The table holds calculated work function and mean nearest-neighbour distance of 14 films with (111) faces. Method: PBEsol. Program: VASP 6.6.1.

```
crystal	crystal structure	film	work function (eV)	mean nearest-neighbour distance (Å)
Pd(111)	–	9 Å, Pd at the surface	5.386	2.733
ZnPt3(111)	–	9 Å, Zn at the surface	5.324	2.702
HgPt3(111)	Cu3Au type	9.2 Å	5.284	2.772
Ni3As4P2(111)	–	10 Å, P at the surface	5.060	2.455
Fe3Pt(111)	Cu3Au type	6.4 Å	5.024	2.574
Ag3Au(111)	–	9 Å, Au at the surface	4.742	2.850
Te(111)	Pm-3m	14.5 Å	4.734	3.057
Ni2Cu3Ag3(111)	–	9 Å, Cu at the surface	4.695	2.544
VZn3(111)	Cu3Au type	4.3 Å	4.389	2.497
Mg3Sn(111)	Cu3Au type	7.7 Å	3.850	3.119
Sc9Al2In(111)	–	8 Å, Al at the surface	3.746	3.071
Ta6Nb(111)	–	13 Å, Nb at the surface	3.741	2.735
La3Y3Mg2(111)	–	12 Å, Y at the surface	3.295	3.366
Ti2Ni(111)	antifluorite	10.0 Å	3.007	2.479
```

Sorting by work function gives no clear order in the mean nearest-neighbour distance. La3Y3Mg2(111) has the largest mean nearest-neighbour distance in the table, 3.366 Å. The smallest mean nearest-neighbour distance belongs to Ni3As4P2(111), with 2.455 Å.